The rows hold 9 crystals that contain gallium. Their transverse speed of sound, formation energy and elastic constant C44 are calculated values, obtained with MACE-MPA-0+D3(BJ) in MACE 0.3.16. Unlike the other values, mean atomic mass is taken directly from the formula.

```
crystal           transverse speed of sound (km/s)  mean atomic mass (u)  formation energy (eV/atom)  C44 (GPa)
Sc3AlGaN5 (I4mm)                              5.35                    30                      -1.470     144.83
ScAl2GaN4 (P4mm)                              5.34                    28                      -1.173     173.49
GaN (wurtzite)                                4.06                    42                      -0.637      81.74
AlGaCu2O4 (R-3m)                              3.41                    36                      -1.849      33.29
YGaO3 (R32)                                   3.34                    41                      -2.804      59.11
Ce2AlGaO6 (R-3)                               3.33                    47                      -3.110      74.23
LaGaB2O6 (R3)                                 2.58                    33                      -2.759      14.65
AlGa4Sb5 (I-4m2)                              2.21                    91                      -0.107      37.36
GaIn3Sb4 (P-43m)                              1.82                   113                      -0.055      27.72
```

Crystals with a higher transverse speed of sound tend to have a higher elastic constant C44. Exceptions exist. Take AlGaCu2O4: its transverse speed of sound, 3.41 km/s, is higher than that of Ce2AlGaO6, 3.33 km/s. Yet its elastic constant C44, 33.29 GPa, is lower than that of Ce2AlGaO6, 74.23 GPa. Split the table. The 3 crystals that contain nitrogen average 133.35 GPa in elastic constant C44, the remaining ones 41.06 GPa.